The table lists distance to the site's neighbours and maximum atomic spin moment for 13 point defects in crystals that contain magnesium, calculated with PBEsol in the unnamed plane-wave code.

| crystal | crystal structure | defect | mean distance to neighbours (Å) | max. spin moment of an atom (μB) |
|---|---|---|---|---|
| K2MgH4 | I4/mmm | 12.5% O, +3.6% biaxial strain in the (001) plane | 1.9461 | 0.152 |
| Mg2SiO4 | Cmc2_1 | Sb-doped, cell of 42 atoms | 2.1010 | 0.154 |
| Mg3BN3 | P6_3/mmc | 25% Ge | 1.7871 | 0.182 |
| MgCu2SiSe4 | Pmn2_1 | Cl-doped, cell of 32 atoms | 2.5355 | 0.237 |
| MgZnO2 | Pmn2_1 | Ag-doped, cell of 32 atoms | 2.2017 | 0.278 |
| MgWO4 | P2/c | P-doped, cell of 24 atoms | 1.7442 | 0.310 |
| MgMoO4 | C2/m | Ag-doped, cell of 24 atoms | 2.2267 | 0.443 |
| MgV2O6 | Amm2 | N-doped, cell of 36 atoms | 1.6620 | 0.447 |
| MgZnSi2O6 | R3 | 25% V | 1.9072 | 0.771 |
| Mg2VO4 | spinel | As-doped, cell of 28 atoms | 2.1014 | 0.976 |
| MgCoGeO4 | Imma | Sn-doped, cell of 28 atoms | 2.0716 | 2.316 |
| MgO | rock salt | Co-doped, cell of 54 atoms | 2.1231 | 2.509 |
| LiMg6MnO8 | P4/mmm | Cl-doped, cell of 32 atoms | 2.3248 | 3.629 |

The largest distance to the site's neighbours in the table belongs to Cl-doped MgCu2SiSe4 (2.5355 Å), the smallest to N-doped MgV2O6 (1.6620 Å). In this set of crystals, maximum atomic spin moment shows no clear dependence on distance to the site's neighbours. Sb-doped Mg2SiO4 and Co-doped MgO have nearly the same distance to the site's neighbours (2.1010 Å and 2.1231 Å) but clearly different maximum atomic spin moments (0.154 μB and 2.509 μB).